Calculations with PET-OMat-S in UPET give the density and volume per atom of the 14 crystals that contain tantalum shown in the table. The mean atomic mass column is derived from the formula of each crystal, not calculated.

| crystal | structure | density (g/cm³) | mean atomic mass (u) | volume per atom (Å³) |
|---|---|---|---|---|
| Hf2TaSi9C12 | P31m | 5.511 | 38.95 | 11.7 |
| TaNb3Si4C8 | I-4m2 | 5.561 | 41.76 | 12.5 |
| TaVO4 | Cmc2_1 | 6.545 | 49.31 | 12.5 |
| TiTaSi3Ge | C2 | 7.167 | 64.28 | 14.9 |
| TiTa2VSi4 | Pmm2 | 7.891 | 71.63 | 15.1 |
| TaNbWC3 | P-6 | 11.472 | 82.29 | 11.9 |
| Ta5VC6 | P-3m1 | 13.069 | 85.65 | 10.9 |
| TaWN2 | P3m1 | 12.974 | 98.20 | 12.6 |
| TiTaAlW | P4mm | 10.976 | 109.91 | 16.6 |
| TaAs2 | C2/m | 9.966 | 110.26 | 18.4 |
| TaWN | R3m | 16.388 | 126.27 | 12.8 |
| Ta3Nb3Sn2 | Pmm2 | 11.629 | 132.37 | 18.9 |
| TaIrSi | half-Heusler | 12.639 | 133.75 | 17.6 |
| Ta3Sb | Pm-3n | 14.734 | 166.15 | 18.7 |

A higher mean atomic mass mostly goes with a larger volume per atom in this table. Compare Ta5VC6 and TaNb3Si4C8: the mean atomic mass is 85.65 u for Ta5VC6 and 41.76 u for TaNb3Si4C8, so Ta5VC6 has the higher mean atomic mass. Its volume per atom, however, is smaller: 10.9 Å³ against 12.5 Å³.

The volume per atom is largest for Ta3Nb3Sn2 and smallest for Ta5VC6, at 18.9 Å³ and 10.9 Å³ respectively. The mean volume per atom is 11.8 Å³ over the 4 crystals that contain carbon and 15.8 Å³ over the rest. Calculations of this kind do not show whether all of these crystals can be made. Some of them exist only on paper.